## Crystals of two elements: formation energy, minimum direct gap and volume per atom

The table holds calculated formation energy, minimum direct gap and volume per atom for 15 crystals of two elements. The method was PBEsol+D3, and the program was SIESTA 5.4.2.

\begin{tabular}{lrrr}
\hline
crystal & formation energy (eV/atom) & minimum direct gap (eV) & volume per atom (Å³) \\
\hline
InSe (R3m) & -0.52 & 0.20 & 28.8 \\
SnO2 (P6\_422) & -1.09 & 1.68 & 22.4 \\
SiO2 (fluorite) & -1.86 & 1.75 & 7.9 \\
ZnS (zinc blende) & -0.81 & 2.43 & 19.1 \\
Li2Se (antifluorite) & -1.33 & 3.55 & 17.1 \\
CdCl2 (R-3m) & -1.25 & 3.67 & 23.7 \\
Si3N4 (I-43d) & -1.36 & 4.05 & 9.6 \\
Al2O3 (R3m) & -3.06 & 4.17 & 9.1 \\
Si3N4 (P6\_3/m) & -1.42 & 4.25 & 10.5 \\
Al2O3 (C2/m) & -3.12 & 4.86 & 9.4 \\
SiO2 (P6\_222) & -2.81 & 5.92 & 13.7 \\
SiO2 (I4\_1/amd) & -2.85 & 6.70 & 8.6 \\
CaF2 (Pnnm) & -4.19 & 6.84 & 15.4 \\
CO2 (C2/c) & -1.03 & 6.99 & 7.5 \\
CaF2 (Pnma) & -4.27 & 7.85 & 11.9 \\
\hline
\end{tabular}

InSe has the highest formation energy in the table, -0.52 eV/atom. The lowest formation energy belongs to CaF2 (Pnma), with -4.27 eV/atom. As a rule, the minimum direct gap is smaller in the crystals whose formation energy is higher. The rule is not strict. The trend fails for CO2 and SiO2 (fluorite). Their formation energy values are -1.03 eV/atom and -1.86 eV/atom. Their minimum direct gap values are 6.99 eV and 1.75 eV. The minimum direct gap of CO2 is larger, although its formation energy is higher.